### Ionisation energy, electron affinity and minimum direct gap of sheets that contain copper

Values of ionisation energy, electron affinity and minimum direct gap for 7 sheets that contain copper are given below. They were computed with VASP using HSE06. Structure relaxation was carried out with PBEsol prior to the calculations reported here.

| crystal | ionisation energy (eV) | electron affinity (eV) | minimum direct gap (eV) |
|---|---|---|---|
| CuBr | 6.4 | 3.117 | 3.251 |
| CuCl | 6.7 | 3.430 | 3.301 |
| CuBiCl4 | 6.2 | 3.877 | 2.318 |
| CuTe2Cl | 5.9 | 3.957 | 2.122 |
| CuTe2Br | 5.9 | 3.987 | 2.150 |
| CuTe2I | 5.8 | 3.997 | 2.064 |
| CuSbBr4 | 5.9 | 4.031 | 1.919 |

In most cases, the larger the minimum direct gap, the smaller the electron affinity. CuCl and CuBr do not follow this tendency. The minimum direct gap of CuCl is larger (3.301 eV vs. 3.251 eV), yet its electron affinity is larger than that of CuBr (3.430 eV vs. 3.117 eV). Minimum direct gap ranges from 1.919 eV for CuSbBr4 to 3.301 eV for CuCl.